We calculated the electron affinity, band gap and ionisation energy of 10 films with (100) faces that contain oxygen at the PW91 level with VASP. The values are listed in the table below. The structures employed here were taken from earlier relaxations performed with PBEsol.

| crystal | crystal structure | film | electron affinity (eV) | band gap (eV) | ionisation energy (eV) |
|---|---|---|---|---|---|
| SiO2(100) | P4_12_12 | 7.6 Å | 2.5 | 5.5 | 8.07 |
| SnO2(100) | rutile | 7.2 Å | 6.3 | 1.7 | 8.03 |
| TiO2(100) | rutile | 11.5 Å | 5.6 | 2.1 | 7.70 |
| SnSiO4(100) | P-42_1m | 8.9 Å | 5.7 | 2.0 | 7.68 |
| ZrO2(100) | Pca2_1 | 5.3 Å | 3.6 | 3.8 | 7.38 |
| ZrHfO4(100) | P2_1 | 10.1 Å | 3.7 | 3.4 | 7.13 |
| ZrTiO4(100) | Pmma | 9.7 Å | 4.3 | 2.2 | 6.48 |
| Sc2O3(100) | C2/m | 5.6 Å | 2.6 | 3.8 | 6.40 |
| HfTiO4(100) | C2/m | 15.0 Å | 4.1 | 1.9 | 6.06 |
| Ba2CaB2O6(100) | C2/m | 12.6 Å | 1.1 | 3.0 | 4.07 |

The electron affinity ranges from 1.1 eV for Ba2CaB2O6(100) to 6.3 eV for SnO2(100). On the whole, the band gap tends to be smaller where the electron affinity is larger. ZrO2(100) and Ba2CaB2O6(100) depart from this trend: ZrO2(100) has the larger electron affinity (3.6 eV against 1.1 eV), yet its band gap is larger (3.8 eV against 3.0 eV).